### Table of elastic constant C13 and elastic constant C33 for crystals of three elements

These are my SevenNet-0 results from SevenNet for 13 crystals of three elements, listing the elastic constant C13 and elastic constant C33 of each.

| crystal | structure | C13 (GPa) | C33 (GPa) |
|---|---|---|---|
| TiTaC2 | P4/mmm | 125 | 578.4 |
| HfTaO4 | P4/mmm | 147 | 458.6 |
| HfTa2C3 | P-3m1 | 232 | 427.1 |
| YSc4N5 | R-3m | 119 | 335.9 |
| MnSiO3 | R-3 | 90 | 251.1 |
| RbTaN2 | R-3m | 57 | 239.6 |
| Al2SeO2 | I4/mmm | 21 | 221.3 |
| Mn3CdGe2 | P6/mmm | 68 | 217.6 |
| CaGeS2 | R-3m | 43 | 83.3 |
| Al2GaSb3 | P3m1 | 34 | 72.8 |
| In3TlAs4 | P3m1 | 31 | 65.7 |
| CeLuSn6 | P4/mmm | 61 | 64.5 |
| CaTiS3 | P4mm | 23 | 56.2 |

As a rough trend, the entries with a higher elastic constant C33 also have a higher elastic constant C13. It doesn't hold for every pair. For Al2SeO2 I get an elastic constant C33 of 221.3 GPa and an elastic constant C13 of 21 GPa, for CeLuSn6 an elastic constant C33 of 64.5 GPa and an elastic constant C13 of 61 GPa, so Al2SeO2 has the higher elastic constant C33 but its elastic constant C13 is lower. The elastic constant C33 ranges from 56.2 GPa for CaTiS3 up to 578.4 GPa for TiTaC2.